### Band gaps: crystals of space group Cm

This table holds calculated band gaps for 8 crystals of space group Cm. The method is PBEsol, and the program is GPAW. All structures were first relaxed with PBE. The calculations here then started from them. The mean atomic mass is not a calculated result. It follows from the formula.

```json
[
  {"crystal": "WMoSi2Ge2", "mean atomic mass (u)": 80, "band gap (eV)": 0.0},
  {"crystal": "Al2In3BAs6", "mean atomic mass (u)": 72, "band gap (eV)": 0.0},
  {"crystal": "AlGa5Sb5P", "mean atomic mass (u)": 85, "band gap (eV)": 0.0},
  {"crystal": "Ta2Nb2AsP3", "mean atomic mass (u)": 89, "band gap (eV)": 0.0},
  {"crystal": "Al6Sb3AsP2", "mean atomic mass (u)": 55, "band gap (eV)": 0.3},
  {"crystal": "AlInP2", "mean atomic mass (u)": 51, "band gap (eV)": 1.6},
  {"crystal": "LuAlGa2O6", "mean atomic mass (u)": 44, "band gap (eV)": 2.6},
  {"crystal": "TaBi2PO8", "mean atomic mass (u)": 63, "band gap (eV)": 2.7}
]
```

Crystals with a larger band gap mostly have a lower mean atomic mass. AlInP2 and TaBi2PO8 are one counterexample. The band gap of TaBi2PO8 (2.7 eV) is larger than that of AlInP2 (1.6 eV), but the mean atomic mass of TaBi2PO8 (63 u) is higher than that of AlInP2 (51 u). Mean band gap: 0.1 eV for the 3 crystals that contain arsenic, 1.4 eV for all others.